### Calculated minimum optical phonon frequency, lattice parameter c and volume per atom of crystals of space group Fmmm

In the table, 11 crystals of space group Fmmm are listed together with their minimum optical phonon frequency, lattice parameter c and volume per atom, obtained from PBE calculations performed in VASP 6.6.1.

```
crystal  min. optical phonon at Γ (cm⁻¹)   c (Å)  volume per atom (Å³)
Fe2Ru                               73.3  12.444                12.716
W2MoSi6                            136.0  13.686                13.649
WMo2                               127.3  13.444                15.941
NbMo2                              144.8  13.535                16.462
TaW2                               115.8  13.631                16.728
Ta2Mo                               98.6  13.587                17.384
TaNb2                               94.2  14.040                18.171
SiGe                               108.5   9.822                23.243
NaAlAsI                             38.0  11.716                28.060
SiSn                                51.2  11.089                29.244
In2TeS                             -38.5  11.916                30.867
```

The volumes per atom roughly run against the minimum optical phonon frequencies, with the smaller volumes per atom found mostly among the crystals of higher minimum optical phonon frequency. A counterexample is TaW2, whose minimum optical phonon frequency (115.8 cm⁻¹) is higher than that of Fe2Ru (73.3 cm⁻¹) but whose volume per atom (16.728 Å³) is larger than the value for Fe2Ru (12.716 Å³). The lowest minimum optical phonon frequency was calculated for In2TeS, -38.5 cm⁻¹, whereas NbMo2 reaches the highest minimum optical phonon frequency in the set, 144.8 cm⁻¹.

Negative frequencies in the table below stand for imaginary phonon modes. A structure with such modes is not stable in the form in which it was computed.